# Listing of minimum direct gaps for crystals of space group Pmn2_1

We calculate minimum direct gaps for 12 crystals of space group Pmn2_1 with HSE06@PBE, using GPAW, and list them below. A prior relaxation with r2SCAN supplies the structures used here. Mean atomic masses come from the chemical formulas, not from the calculations.

```
crystal    mean atomic mass (u)  minimum direct gap (eV)
AlHO2                     15.00                    7.875
GaHO2                     25.68                    5.088
ZrSiO4                    30.55                    4.577
CdSeO4                    42.56                    4.172
InHO2                     36.96                    3.479
Zn2GaAgS4                 54.57                    2.824
In2SeS                    85.17                    2.222
GaAlAs2                   61.64                    1.959
Ga2AsP                    61.34                    1.894
Cd2SeS                    83.96                    1.520
AlBAs2                    46.91                    1.173
CdHgS2                    94.28                    1.158
```

Crystals with a higher mean atomic mass tend to have a smaller minimum direct gap. Not every pair follows the rule. The mean atomic mass of In2SeS is higher than that of AlBAs2, 85.17 u against 46.91 u, yet its minimum direct gap, 2.222 eV, is larger than that of AlBAs2, 1.173 eV. Going down the group, each step reduces the minimum direct gap: AlHO2 7.875 eV, GaHO2 5.088 eV, InHO2 3.479 eV.